### Crystals of space group P-3m1 that contain boron and their calculated lattice parameter a and formation energy

Calculations with PBEsol in Quantum ESPRESSO have given us the lattice parameter a and formation energy of 8 crystals of space group P-3m1 that contain boron, which are set out in the table below. It should be kept in mind that these calculations say nothing about whether every crystal listed can be synthesised, and some are known only from theory.

```
crystal    a (Å)  formation energy (eV/atom)
Hf4BS2N    3.378                     −1.5122
Sc2BN3     2.991                     −0.9392
LiCuSi2B2  3.409                      0.1445
Ti4BS2N    3.193                     −1.5050
LiAuSi2B2  3.437                      0.1826
SrHfB2C2   2.952                     −0.2326
LiAgSi2B2  3.420                      0.1459
B2PN       2.611                      0.9981
```

Of all the entries, LiAuSi2B2 shows the largest lattice parameter a, namely 3.437 Å, and B2PN the smallest, namely 2.611 Å. We see no clear relation between the formation energy and the lattice parameter a in this table. The mean lattice parameter a of the 3 crystals that contain silicon is 3.422 Å. The crystals that remain have a mean lattice parameter a of 3.025 Å.